Chromium vacancies: density of states near the Fermi level and maximum atomic spin moment

Below, density of states near the Fermi level and maximum atomic spin moment for 7 chromium vacancies. All of it was calculated in Quantum ESPRESSO at the PBE level.

\begin{tabular}{lrrrr}
\hline
crystal & crystal structure & defect & DOS within 0.4 eV of the Fermi level (states/eV per atom) & max. spin moment of an atom (μB) \\
\hline
ZrHfCrN3 & P3m1 & Cr vacancy, cell of 23 atoms & 0.3 & 1.7 \\
MnCrO4 & Cmmm & Cr vacancy, cell of 23 atoms & 0.4 & 2.1 \\
TiCrN2 & P4/mmm & Cr vacancy, cell of 31 atoms & 0.4 & 2.1 \\
Cr2HgS4 & spinel & Cr vacancy, cell of 27 atoms & 0.3 & 2.6 \\
CrO2 & P4\_2/mnm & Cr vacancy, cell of 23 atoms & 0.4 & 1.5 \\
TiCrS4 & Cmmm & Cr vacancy, cell of 23 atoms & 0.5 & 2.0 \\
Cr2CuS4 & spinel & Cr vacancy, cell of 27 atoms & 0.5 & 2.5 \\
\hline
\end{tabular}

The maximum atomic spin moment spans from the Cr vacancy in CrO2, at 1.5 μB, to the Cr vacancy in Cr2HgS4, at 2.6 μB. Plot maximum atomic spin moment against density of states near the Fermi level for this set and you get a scatter without an obvious trend. The mean maximum atomic spin moment is 2.4 μB for the 3 crystals that contain sulfur and 1.9 μB for all the others.